# Crystals of space group P3m1 that contain arsenic: densities of states near the Fermi level

We calculated the densities of states near the Fermi level of 6 crystals of space group P3m1 that contain arsenic. The method was PBE, and the program was PySCF. The geometries used here come from an earlier relaxation with PBEsol. The column for mean atomic mass needs no calculation. The formula of each crystal determines it.

| crystal | DOS within 0.2 eV of the Fermi level (states/eV per atom) | mean atomic mass (u) |
|---|---|---|
| InB3AsN3 | 0.15 | 33.0 |
| Ga2InAs2N | 0.13 | 69.7 |
| Ga3InAsN3 | 0.12 | 55.1 |
| Al3InAsN3 | 0.11 | 39.1 |
| GaIn2SbAs2 | 0.07 | 95.2 |
| Ga3SbAsP | 0.03 | 72.8 |

The density of states near the Fermi level generally decreases with increasing mean atomic mass. This holds for most, though not necessarily all, of the crystals. Ga2InAs2N and Al3InAsN3 run against this trend. Ga2InAs2N has the higher mean atomic mass (69.7 u against 39.1 u). Yet its density of states near the Fermi level is higher, at 0.13 states/eV per atom against 0.11 states/eV per atom. Of all crystals listed, InB3AsN3 has the highest density of states near the Fermi level (0.15 states/eV per atom). Ga3SbAsP has the lowest density of states near the Fermi level (0.03 states/eV per atom).

Whether every crystal listed here can be made is not shown by these calculations. Some are known only on paper.